For 8 crystals of two elements I computed the phonon-limited resistivity at 300 K, Fermi velocity and mean nearest-neighbour distance with PBEsol. The calculations were carried out in the unnamed plane-wave code, and the table summarizes the results.

| crystal | structure | resistivity from phonons at 300 K (μΩ cm) | mean Fermi velocity (×10⁵ m/s) | mean nearest-neighbour distance (Å) |
|---|---|---|---|---|
| Au3Pt | I4/mmm | 2.42 | 8.7 | 2.831 |
| Ti2Cd | I4/mmm | 35.96 | 2.9 | 2.799 |
| TiAl | I4_1/amd | 27.80 | 3.1 | 2.703 |
| RhRu | P3m1 | 9.36 | 4.7 | 2.632 |
| Cu3Au | I4/mmm | 2.57 | 10.2 | 2.627 |
| CuRh2 | I4/mmm | 12.73 | 3.2 | 2.619 |
| V3Mo | P4/mmm | 18.38 | 3.8 | 2.598 |
| Cu2Ir | I4/mmm | 10.70 | 3.8 | 2.555 |

In this set, the phonon-limited resistivity at 300 K is highest for Ti2Cd and lowest for Au3Pt, at 35.96 μΩ cm and 2.42 μΩ cm respectively. Crystals with a higher Fermi velocity tend to have a lower phonon-limited resistivity at 300 K, although the trend is not strict. This does not hold for Cu3Au and Au3Pt. Although Cu3Au has the higher Fermi velocity (10.2 ×10⁵ m/s against 8.7 ×10⁵ m/s), its phonon-limited resistivity at 300 K (2.57 μΩ cm) is higher than that of Au3Pt (2.42 μΩ cm). The mean phonon-limited resistivity at 300 K is 8.67 μΩ cm among the 3 crystals that contain copper and 18.78 μΩ cm among those that do not.